# Results for crystals with the Heusler structure that contain nickel: density of states near the Fermi level and Drude plasma energy

This table gives calculated values of the density of states near the Fermi level and Drude plasma energy for 12 crystals with the Heusler structure that contain nickel. All calculations were carried out with r2SCAN in the unnamed plane-wave code.

| crystal | DOS within 0.2 eV of the Fermi level (states/eV per atom) | Drude plasma energy (eV) |
|---|---|---|
| Al2NiCu | 0.22 | 7.3 |
| Al2NiAg | 0.22 | 7.2 |
| Al2NiPt | 0.37 | 7.4 |
| Al2NiRu | 0.38 | 4.9 |
| AlGaNi2 | 0.41 | 7.3 |
| Ti2NiMo | 0.48 | 3.5 |
| TaAlNi2 | 0.55 | 4.2 |
| Al2NiRh | 0.59 | 6.5 |
| HfAlNi2 | 0.68 | 4.7 |
| ZrAlNi2 | 0.77 | 4.5 |
| TiAlNi2 | 0.82 | 4.4 |
| VAlNi2 | 0.83 | 3.5 |

If the crystals are compared in pairs, the one with the higher density of states near the Fermi level usually has the lower Drude plasma energy. ZrAlNi2 and Ti2NiMo go against this tendency. The density of states near the Fermi level is higher for ZrAlNi2 (0.77 states/eV per atom) than for Ti2NiMo (0.48 states/eV per atom), whereas the Drude plasma energy of ZrAlNi2, 4.5 eV, is higher than that of Ti2NiMo, 3.5 eV.